Minimum direct gap, bulk modulus and transverse speed of sound, calculated with r2SCAN in the unnamed code, for 10 crystals that contain phosphorus. Values are below.

```
crystal      structure  minimum direct gap (eV)  bulk modulus (GPa)  transverse speed of sound (km/s)
GaIn3SbP3          R3m                     0.41                63.7                               2.6
GaIn3As2P2         R3m                     0.46                65.6                               2.6
ZnSnAsP             Cc                     0.76                67.7                               2.8
GaInAsP     I2_12_12_1                     0.99                70.6                               2.8
GaInP2           P-4m2                     1.36                76.7                               3.1
Li4Zn4AsP3       P-43m                     1.34                67.6                               3.7
Zn3Si2GeP6          C2                     0.97                91.1                               4.0
Al5InP6           Pmm2                     1.72                86.5                               4.1
Ga6PN5            P31m                     1.77               167.7                               4.1
Al3AsP2           Imm2                     1.94                85.5                               4.2
```

Largest value of minimum direct gap is for Al3AsP2 (1.94 eV). Smallest is for GaIn3SbP3 (0.41 eV). Sorting by minimum direct gap roughly sorts by transverse speed of sound too. A larger minimum direct gap mostly goes with a higher transverse speed of sound. Compare GaInP2 and Zn3Si2GeP6. GaInP2 has the larger minimum direct gap, 1.36 eV against 0.97 eV. But its transverse speed of sound is lower, 3.1 km/s against 4.0 km/s.